The mean nearest-neighbour distance, formation energy and net spin moment per atom of 6 crystals that contain cadmium follow, all computed in the unnamed code with PBE.

```
crystal     structure  mean nearest-neighbour distance (Å)  formation energy (eV/atom)  net moment per atom (μB)
MnCrCd2Pt2         Cm                                2.696                      0.0576                      0.00
CrCd2NiPt2        R3m                                2.648                      0.1998                      0.71
MgCd2CuO4        P3m1                                2.042                     −1.1817                      0.08
CdFeO2         I4_122                                2.002                     −0.9057                      0.71
ZnCdCu2F8        I422                                1.986                     −1.8247                      0.17
CdCo3O4          P3m1                                1.984                     −0.6774                      1.12
```

As a rule, where the mean nearest-neighbour distance is larger, the net spin moment per atom is smaller. Not every pair follows the rule. The mean nearest-neighbour distance of CrCd2NiPt2 is larger than that of ZnCdCu2F8, 2.648 Å against 1.986 Å, yet its net spin moment per atom, 0.71 μB, is larger than that of ZnCdCu2F8, 0.17 μB. The mean nearest-neighbour distance hardly separates ZnCdCu2F8 (1.986 Å) from CdCo3O4 (1.984 Å), yet the net spin moment per atom does: 0.17 μB for the first, 1.12 μB for the second. Of all entries, CdCo3O4 has the largest net spin moment per atom, 1.12 μB, and MnCrCd2Pt2 the smallest, 0.00 μB.